Computed minimum optical phonon frequency and elastic constant C33 for crystals of space group P3m1

We ran PET-OMat-S in UPET on 10 crystals of space group P3m1. What came out is the minimum optical phonon frequency and elastic constant C33 you see in the table.

| crystal | min. optical phonon at Γ (cm⁻¹) | C33 (GPa) |
|---|---|---|
| MgCd5Te3Se3 | 19.42 | 63.0 |
| Si5Sn3 | 35.05 | 116.5 |
| AlIn5P6 | 35.26 | 123.5 |
| LaZnAuAs2 | 48.30 | 91.1 |
| ZrCdSbN | 50.11 | 90.9 |
| Ta3NbC2 | 54.60 | 435.3 |
| MgTiN2 | 56.05 | 394.8 |
| B3BiSbAs | 68.80 | 220.4 |
| TaGe2B | 101.69 | 212.0 |
| ZrWSi | 132.70 | 240.3 |

Now compare the minimum optical phonon frequency with the elastic constant C33. A higher minimum optical phonon frequency mostly comes with a higher elastic constant C33. The trend isn't perfect. Compare TaGe2B with Ta3NbC2. Minimum optical phonon frequency: 101.69 cm⁻¹ and 54.60 cm⁻¹. Elastic constant C33: 212.0 GPa and 435.3 GPa. So TaGe2B has the higher minimum optical phonon frequency, but its elastic constant C33 is lower. One more case is ZrCdSbN against Si5Sn3. The minimum optical phonon frequency goes 50.11 cm⁻¹ for ZrCdSbN and 35.05 cm⁻¹ for Si5Sn3. The elastic constant C33 goes 90.9 GPa for ZrCdSbN and 116.5 GPa for Si5Sn3. So ZrCdSbN has the higher minimum optical phonon frequency, but its elastic constant C33 is lower. The minimum optical phonon frequency runs from 19.42 cm⁻¹ for MgCd5Te3Se3 up to 132.70 cm⁻¹ for ZrWSi.

We cannot tell from these calculations whether each crystal can actually be made. Some exist only on paper.